For each of 12 point defects in crystals that contain germanium, the table lists the distance to the site's neighbours and maximum atomic spin moment. These are computed values, obtained with PBE as implemented in GPAW.

| crystal | crystal structure | defect | mean distance to neighbours (Å) | max. spin moment of an atom (μB) |
|---|---|---|---|---|
| LaCo2Ge2 | I4/mmm | 25% Bi | 2.6029 | 0.80 |
| Si3GeO8 | Cmmm | 6.25% N | 1.8467 | 0.30 |
| Si5GeN8 | I-4 | In-doped, cell of 28 atoms | 2.1039 | 0.04 |
| GeSe | – | As-doped, sheet, cell of 32 atoms | 2.5064 | 0.18 |
| GeO2 | P4_2/mnm | N-doped, cell of 24 atoms | 1.9422 | 0.30 |
| SiGe2 | C2/m | 25% Mn | 2.4382 | 3.13 |
| Si3Ge3N8 | C2 | 6.25% O | 1.9488 | 0.22 |
| SiGe | P-6m2 | Mn-doped, cell of 36 atoms | 2.4226 | 3.12 |
| BaGeF6 | R-3m | Al-doped, +1.6% biaxial strain in the (0001) plane, cell of 32 atoms | 1.8329 | 0.11 |
| VGe3 | Pm-3n | Al-doped, cell of 32 atoms | 2.9383 | 1.49 |
| GeSe2 | Fdd2 | 8.33% Sb | 2.7024 | 0.14 |
| Ca2Ge | I4/mmm | Na-doped, +1.5% biaxial strain in the (001) plane, cell of 24 atoms | 3.2022 | 0.04 |

For this set of crystals, the distance to the site's neighbours and the maximum atomic spin moment appear to vary independently of each other.